## Calculated values of lattice parameter a, density of states near the Fermi level, formation energy and density for a set of crystals of space group Fmmm that contain tungsten

We ran PBEsol calculations in SIESTA for 6 crystals of space group Fmmm that contain tungsten, and the table shows the resulting lattice parameter a, density of states near the Fermi level, formation energy and density.

```
crystal   a (Å)  DOS within 0.2 eV of the Fermi level (states/eV per atom)  formation energy (eV/atom)  density (g/cm³)
TaW2Si6  4.5642                                                        0.3                      -0.471             9.62
AgW2     3.1660                                                        0.7                       0.416            16.32
AlW6     3.1669                                                        0.5                       0.010            17.13
TaW6     3.1735                                                        0.4                      -0.036            19.02
W2MoSi6  4.5333                                                        0.1                      -0.497             8.68
TiW6     3.1580                                                        0.6                      -0.026            17.29
```

As a rule of thumb for this set, the larger the lattice parameter a, the lower the density of states near the Fermi level, with some exceptions. An example that goes the other way: the lattice parameter a of TaW2Si6 (4.5642 Å) is larger than that of W2MoSi6 (4.5333 Å), and still TaW2Si6 has a higher density of states near the Fermi level, 0.3 states/eV per atom compared with 0.1 states/eV per atom. The largest lattice parameter a in this set belongs to TaW2Si6 (4.5642 Å). The smallest belongs to TiW6 (3.1580 Å).